### Density, formation energy, lattice parameter c and lattice parameter b for a set of crystals of space group P2_1 that contain nitrogen

This table gives calculated values of the density, formation energy, lattice parameter c and lattice parameter b for 8 crystals of space group P2_1 that contain nitrogen. The calculations used PET-OMAD-S as implemented in UPET.

| crystal | density (g/cm³) | formation energy (eV/atom) | c (Å) | b (Å) |
|---|---|---|---|---|
| ZnTeH4N2 | 3.7 | -0.27 | 7.3995 | 6.89 |
| ZnH4SeN2 | 3.4 | -0.34 | 7.1614 | 6.39 |
| ZnH4SN2 | 2.7 | -0.38 | 7.0257 | 6.11 |
| Cd2SiGeN4 | 6.4 | -0.39 | 6.7737 | 5.34 |
| Zn3MoN4 | 5.9 | -0.16 | 6.5652 | 5.37 |
| Mg2SiGeN4 | 3.8 | -1.00 | 6.5552 | 5.08 |
| Zn2SiGeN4 | 5.5 | -0.63 | 6.3320 | 5.10 |
| Pt2AsN3 | 12.0 | 0.33 | 5.2815 | 5.16 |

Of the crystals in the table, Pt2AsN3 has the highest density at 12.0 g/cm³, and ZnH4SN2 has the lowest, at 2.7 g/cm³. Crystals with a higher density tend to have a smaller lattice parameter c. The trend does not hold everywhere. Compared with ZnH4SN2, ZnTeH4N2 has a higher density (3.7 g/cm³ against 2.7 g/cm³), but its lattice parameter c is larger (7.3995 Å against 7.0257 Å). Cd2SiGeN4 and Mg2SiGeN4 also go against the trend. Cd2SiGeN4 has the higher density of the two, 6.4 g/cm³ against 3.8 g/cm³, and still its lattice parameter c is larger, with 6.7737 Å for Cd2SiGeN4 and 6.5552 Å for Mg2SiGeN4.